## Crystals that contain magnesium: volume per atom, effective electron mass and band gap

The table holds calculated volume per atom, effective electron mass and band gap for 11 crystals that contain magnesium. The method was LDA, and the program was CP2K. The mean atomic mass is not a calculated result. It follows from the formula.

```
crystal,structure,volume per atom (Å³),electron mass (mₑ),band gap (eV),mean atomic mass (u)
CaMgSi2O6,R-3,11.0,0.573,5.138,21.7
Ca2Mg4Te3S3,C2/m,23.1,0.363,1.338,54.7
MgZn2O3,C2/m,9.4,0.245,1.765,33.8
MgGeO3,R-3,9.5,0.332,4.119,29.0
NaMgAs,P4/nmm,22.1,0.100,0.994,40.7
MgZnI2Br2,Pmm2,31.8,0.256,2.080,83.9
Mg2Zn3O5,I-4m2,11.6,0.231,1.483,32.5
MgSb2O6,C2/m,12.3,0.241,0.995,40.4
Mg7HgSe2S6,Cm,23.5,0.202,1.750,45.1
Mg3Cd2O5,Immm,10.7,0.250,1.299,37.8
Mg2GaAgSe4,I-42m,24.8,0.116,1.136,67.8
```

- CaMgSi2O6 has the largest effective electron mass in the table, 0.573 mₑ. The smallest effective electron mass belongs to NaMgAs, with 0.100 mₑ.
- There is a trend. A larger band gap tends to go with a larger effective electron mass.
- Not every pair follows the trend. Take MgZn2O3 and Ca2Mg4Te3S3, with a band gap of 1.765 eV and 1.338 eV. The effective electron mass values are 0.245 mₑ and 0.363 mₑ. So the effective electron mass of MgZn2O3 is smaller, against the trend.

LDA usually gives volumes slightly smaller than measured. So its densities are slightly too high.